**Table of point defects in crystals that contain silicon with their distance to the site's neighbours, density of states near the Fermi level and change in volume per atom**

Below you'll find distance to the site's neighbours, density of states near the Fermi level and change in volume per atom for 9 point defects in crystals that contain silicon. These are calculated values (PBE, run in Quantum ESPRESSO 7.5).

| crystal | crystal structure | defect | mean distance to neighbours (Å) | DOS within 0.4 eV of the Fermi level (states/eV per atom) | change in volume (%) |
|---|---|---|---|---|---|
| NiSi2 | fluorite | 25% Zn | 2.51 | 0.411 | 7.3 |
| Cr3Si | Pm-3n | 25% Ga | 2.56 | 0.704 | 1.3 |
| ZrTaSi2 | R-3m | Mo-doped, cell of 28 atoms | 2.49 | 0.457 | -2.2 |
| SiGeSn2 | Pmm2 | 25% As, +0.5% biaxial strain in the (001) plane | 2.64 | 0.334 | -1.9 |
| ZrHfTi2Si8 | Cm | W-doped, cell of 24 atoms | 2.69 | 0.369 | -0.3 |
| WSiGe | Cm | 16.7% Bi | 2.83 | 0.272 | 4.7 |
| ZrTiSi4 | F222 | 25% Hf | 2.76 | 0.353 | -0.4 |
| Si2Ge5Sn | Cm | 20% In | 2.68 | 0.321 | 5.8 |
| SiSn2Pb | Pmm2 | 6.25% In | 2.87 | 0.206 | -0.2 |

Crystals with a higher density of states near the Fermi level mostly have a smaller distance to the site's neighbours, though not in every case. A case that breaks the pattern is W-doped ZrHfTi2Si8. Its density of states near the Fermi level is higher than that of SiGeSn2 with 25% As (0.369 states/eV per atom vs. 0.334 states/eV per atom), and still its distance to the site's neighbours is larger, 2.69 Å against 2.64 Å for SiGeSn2 with 25% As. The 3 crystals that contain tin have a mean density of states near the Fermi level of 0.287 states/eV per atom. The rest come to 0.428 states/eV per atom.